Listed here are 11 sulfur-doped crystals that contain selenium together with their change in volume per atom, gap between filled and empty levels, substitution energy and distance to the site's neighbours, each value having been calculated at the r2SCAN+D3(BJ) level in the unnamed code.

```
crystal,crystal structure,defect,change in volume (%),gap between filled and empty levels (eV),substitution energy (eV),mean distance to neighbours (Å)
AlCuSe2,I-42d,"S-doped, cell of 32 atoms",-1.017,1.636,-0.5,2.280
Cu2ZnSnSe4,I-4,"S-doped, cell of 40 atoms",-0.739,0.144,-0.3,2.334
WMoSe4,P-6m2,"S-doped, cell of 24 atoms",-0.664,1.024,-0.6,2.409
Al3CuP2Se2,P-4m2,"S-doped, cell of 32 atoms",-0.467,0.000,0.5,2.421
GaIn3TeSe3,P3m1,"S-doped, cell of 32 atoms",-1.601,0.651,-0.9,2.518
HfSe2,CdI2 type,"S-doped, cell of 27 atoms",-0.561,0.840,-0.5,2.542
InSe,P6_3/mmc,"S-doped, cell of 32 atoms",-0.645,0.891,-0.2,2.543
CdSe,rock salt,"S-doped, cell of 54 atoms",-0.431,0.041,-0.2,2.761
Bi3SbTe5Se,R3m,"S-doped, cell of 40 atoms",-0.407,0.616,0.0,2.774
Sb2Te2Se,R-3m,"S-doped, cell of 65 atoms",-0.256,0.242,0.0,2.957
Bi2Se3,R-3m,"S-doped, cell of 35 atoms",-0.558,0.632,-0.1,3.020
```

Among the crystals in the table, S-doped Sb2Te2Se has the largest change in volume per atom, at -0.256 %, while S-doped GaIn3TeSe3 has the smallest, at -1.601 %. A larger change in volume per atom is usually accompanied by a higher substitution energy in this table. Not every crystal fits. S-doped WMoSe4 has a larger change in volume per atom than S-doped AlCuSe2 (-0.664 % against -1.017 %), but a lower substitution energy (-0.6 eV against -0.5 eV).